The table below lists the minimum direct gap, mean nearest-neighbour distance, electron affinity and surface energy of 18 films with (110) faces that contain nitrogen, calculated with r2SCAN in VASP.

```
crystal       crystal structure    film  minimum direct gap (eV)  mean nearest-neighbour distance (Å)  electron affinity (eV)  surface energy (J/m²)
GaN(110)              rock salt  13.4 Å                     0.30                                 2.05                   4.610                  2.076
NbN(110)                 I4_1md   5.1 Å                     0.40                                 2.11                   2.703                  2.952
ScInN2(110)              P4/mmm   4.6 Å                     0.81                                 2.20                   3.613                  1.085
Ca2AuN(110)                Cmcm   3.4 Å                     0.85                                 2.33                   1.898                  0.884
InN(110)            zinc blende   5.4 Å                     0.88                                 2.09                   4.519                  1.568
SiN2(110)                  Pa-3   9.4 Å                     1.16                                 1.60                   4.787                  4.702
YScInN3(110)               I4mm   7.0 Å                     1.19                                 2.26                   2.599                  1.035
Sc4InN5(110)             I4/mmm   9.0 Å                     1.25                                 2.21                   2.688                  1.245
Mg3BN3(110)              P4/mmm   4.4 Å                     1.71                                 1.75                   2.929                  0.845
ScAlN2(110)              P4/mmm  10.7 Å                     1.75                                 2.08                   2.000                  1.098
ScN(110)            zinc blende   5.1 Å                     1.82                                 2.04                   2.117                  1.749
CuPN2(110)                I-42d   9.3 Å                     1.89                                 1.71                   3.899                  1.637
Al2InN3(110)             Cmc2_1   9.8 Å                     2.03                                 1.89                   3.512                  2.064
TaNO(110)                P2_1/c   7.0 Å                     2.25                                 1.97                   3.458                  1.831
Ge2N2O(110)              Cmc2_1   9.8 Å                     2.65                                 1.77                   4.297                  1.506
NaNO2(110)                 Imm2  15.2 Å                     2.82                                 1.55                   3.230                  0.171
AlN(110)            zinc blende  12.4 Å                     3.57                                 1.85                   2.588                  2.545
BN(110)             zinc blende  15.3 Å                     3.68                                 1.54                   3.791                  2.964
```

The minimum direct gap and the mean nearest-neighbour distance tend to move in opposite directions: where the minimum direct gap is larger, the mean nearest-neighbour distance is mostly smaller. YScInN3(110) and GaN(110) run against this tendency. YScInN3(110) has the larger minimum direct gap of the two (1.19 eV against 0.30 eV), yet its mean nearest-neighbour distance is larger (2.26 Å against 2.05 Å). Of the crystals in the table, 3 contain oxygen. Their mean minimum direct gap is 2.57 eV, while that of the other crystals is 1.55 eV. BN(110) shows the largest minimum direct gap, 3.68 eV, whereas GaN(110) shows the smallest, 0.30 eV.